# Calculated maximum lasting d-shell moment and band gap of crystals of space group Cmmm that contain oxygen

I have now computed maximum lasting d-shell moment and band gap for 6 crystals of space group Cmmm that contain oxygen with PBEsol+DMFT, running w2dynamics, and the results are collected in the following table. Before these calculations, the structures had been relaxed with r2SCAN. DMFT describes the paramagnet at 600 K. The column of mean atomic mass is derived from the formula of each crystal rather than calculated.

| crystal | max. lasting moment of a d shell (μB) | mean atomic mass (u) | band gap (eV) |
|---|---|---|---|
| RuSiO4 | 0.895 | 32.19 | 0.00 |
| GaMoO4 | 0.219 | 38.28 | 0.00 |
| VSnO4 | 1.008 | 38.94 | 0.57 |
| BaNi3O4 | 1.849 | 47.18 | 1.88 |
| LuMoO4 | 0.937 | 55.82 | 0.42 |
| Hf3TiO8 | 0.000 | 59.28 | 2.83 |

As far as I can see, the mean atomic mass tends to follow the band gap: where the band gap is larger, the mean atomic mass is usually higher too. The trend does not hold for VSnO4 and LuMoO4. Although the band gap of VSnO4 is larger (0.57 eV compared with 0.42 eV), its mean atomic mass of 38.94 u is lower than the 55.82 u of LuMoO4.